How crystals of space group Cmmm compare in minimum direct gap and effective electron mass

Here we compare 13 crystals of space group Cmmm by their minimum direct gap and effective electron mass. Every value comes from a PBEsol calculation in VASP.

| crystal | minimum direct gap (eV) | electron mass (mₑ) |
|---|---|---|
| Mg2AlTlCl8 | 3.725 | 0.648 |
| Ca3Zr2HfO9 | 3.699 | 0.528 |
| Sr2Br2O | 3.521 | 0.410 |
| Tl6SiGeF14 | 3.438 | 0.482 |
| Ba2SrZr3O9 | 3.391 | 0.479 |
| Ca2OF2 | 3.292 | 0.607 |
| Sr3HfSn2O9 | 2.925 | 0.299 |
| Sr2I2O | 2.725 | 0.646 |
| SnSiO4 | 2.071 | 0.271 |
| AgAsF4 | 1.885 | 0.867 |
| Mg2AlTlI8 | 1.006 | 0.450 |
| AuAsF4 | 0.941 | 0.657 |
| YScGaN3 | 0.497 | 0.225 |

AgAsF4 has the largest effective electron mass in the table, 0.867 mₑ, while YScGaN3 has the smallest, 0.225 mₑ. The minimum direct gaps scatter without a clear trend when we order the crystals by effective electron mass. Among the crystals, 4 contain fluorine. Their mean effective electron mass is 0.653 mₑ, against 0.440 mₑ for all the others.